The table lists mean nearest-neighbour distance, density and formation energy for 7 crystals that contain arsenic, calculated with PBE in VASP 6.6.1.

```
crystal	structure	mean nearest-neighbour distance (Å)	density (g/cm³)	formation energy (eV/atom)
Al5Ga3B2As10	R3m	2.3707	4.21	-0.1013
In3B3As2P4	Cm	2.1438	4.62	0.1379
GaIn3As3P	Pm	2.5425	5.09	-0.2462
Tl2Ag2AsCl	Pmn2_1	2.6881	6.98	-0.2249
Hf2AlAsTe2	P-4m2	2.8206	8.46	-0.7094
Ta2Nb2AsP3	Pm	2.5480	9.08	-0.8920
Ta3Nb3As2P4	Imm2	2.5450	9.18	-0.8561
```

Of the crystals listed, In3B3As2P4 has the highest formation energy (0.1379 eV/atom) and Ta2Nb2AsP3 the lowest formation energy (-0.8920 eV/atom). Where the formation energy is higher, the density is mostly lower. Against this tendency, In3B3As2P4 has a higher formation energy than Al5Ga3B2As10 (0.1379 eV/atom against -0.1013 eV/atom) and still a higher density (4.62 g/cm³ against 4.21 g/cm³).